## Crystals that contain cadmium: band gaps

Let's look at 10 crystals that contain cadmium. We use GPAW 26.7.0 with revPBE to calculate their band gaps, and the table sums them up. We take the crystal structures as relaxed beforehand with PBEsol, and compute everything here on top of them. We work out the mean atomic mass from the formula, so it isn't a result of the calculations.

```
crystal       structure  band gap (eV)  mean atomic mass (u)
NaCd               Pmmn          0.000                 67.70
CdNi2Si        P6_3/mmc          0.000                 64.47
CdSiP2              R3m          0.000                 50.61
ZnInCdPt           P4mm          0.000                121.92
TiCdAg2O4         P-3m1          0.000                 55.00
ZnCd6Te6S            Cm          0.792                109.82
NaLaZn2Cd2P4         Pm          0.831                 64.14
Cd2As3I            C2/c          0.868                 96.08
Zn2Cd4Te5Se        Pmm2          0.877                108.11
Ti2CdSnO6            R3          1.444                 42.28
```

Knowing the mean atomic mass of a crystal here tells us little about its band gap. For CdNi2Si we find a mean atomic mass of 64.47 u and a band gap of 0.000 eV. For NaLaZn2Cd2P4 the mean atomic mass is about the same, 64.14 u, but the band gap is clearly different, 0.831 eV.